Mean nearest-neighbour distance, density and band gap of crystals that contain iodine

The following table brings together 9 crystals that contain iodine, with mean nearest-neighbour distance, density and band gap for each, as calculated with PBE in the program GPAW.

```
crystal             mean nearest-neighbour distance (Å)  density (g/cm³)  band gap (eV)
Ta2Se8I (I422)                                     2.54              6.0           0.00
CsCuI3 (P6_3/mmc)                                  3.07              4.9           0.00
CuPtAsI (P3m1)                                     2.57              8.6           0.00
MnZnPI (Cm)                                        2.43              4.4           0.00
RbKSn2I6 (P4/mmm)                                  3.39              3.8           0.43
KCuHgI4 (P222)                                     2.80              4.0           0.97
Cs2SnPbICl5 (Pmmm)                                 3.06              3.8           1.18
CsSnI2Cl (Pmmm)                                    3.23              4.1           1.71
CsI (CsCl type)                                    4.04              4.2           3.69
```

As a rule, crystals with a larger mean nearest-neighbour distance here also have a larger band gap, though the pattern is not without exceptions. The trend does not always hold. CsCuI3 has a larger mean nearest-neighbour distance than KCuHgI4 (3.07 Å against 2.80 Å), yet its band gap is smaller: 0.00 eV compared with 0.97 eV.

Also at odds with the trend are RbKSn2I6 and Cs2SnPbICl5. The mean nearest-neighbour distance of RbKSn2I6 is larger (3.39 Å against 3.06 Å for Cs2SnPbICl5), and yet Cs2SnPbICl5 shows a band gap of 1.18 eV while that of RbKSn2I6 is 0.43 eV, so it is RbKSn2I6 whose band gap is smaller. Averaged over the 4 crystals that contain caesium, the band gap comes to 1.65 eV. The remaining crystals average 0.28 eV.